Here we give the elastic constant C33, Debye temperature and volume per atom of 17 crystals of space group P-42m. The values come from PET-OMat-S calculations in UPET 0.3.1.

| crystal | C33 (GPa) | elastic Debye temperature (K) | volume per atom (Å³) |
|---|---|---|---|
| Li2HgI4 | 15 | 99 | 38.517 |
| Ga2NiTe4 | 39 | 154 | 29.657 |
| ZnIn2S4 | 54 | 265 | 24.752 |
| Cu2AuAsS4 | 83 | 233 | 20.047 |
| Zn3Al5Au4 | 98 | 125 | 18.757 |
| Al4SbAs2P | 98 | 369 | 24.395 |
| Al5Au4Sn3 | 100 | 192 | 21.041 |
| Al5In3Au4 | 105 | 206 | 20.667 |
| Si14SnPb | 123 | 441 | 22.267 |
| Si14GeSn | 137 | 525 | 21.386 |
| Si14SnC | 141 | 554 | 19.579 |
| Y2ScGaN4 | 151 | 407 | 15.667 |
| YAl2GaN4 | 215 | 522 | 12.715 |
| ScAlGa2N4 | 224 | 591 | 12.204 |
| ScAl2InN4 | 235 | 585 | 12.838 |
| AlGa2BN4 | 316 | 820 | 9.827 |
| ScGaB2N4 | 426 | 537 | 9.155 |

The Debye temperature is highest for AlGa2BN4 (820 K) and lowest for Li2HgI4 (99 K). The Debye temperature and the elastic constant C33 tend to rise together. A higher Debye temperature usually comes with a higher elastic constant C33.

Compare ZnIn2S4 and Al5Au4Sn3: Debye temperature 265 K and 192 K, elastic constant C33 54 GPa and 100 GPa. Here the crystal with the higher Debye temperature has the lower elastic constant C33, against the trend. Of the crystals here, 6 contain nitrogen. For them the mean Debye temperature is 577 K, against 288 K for the others.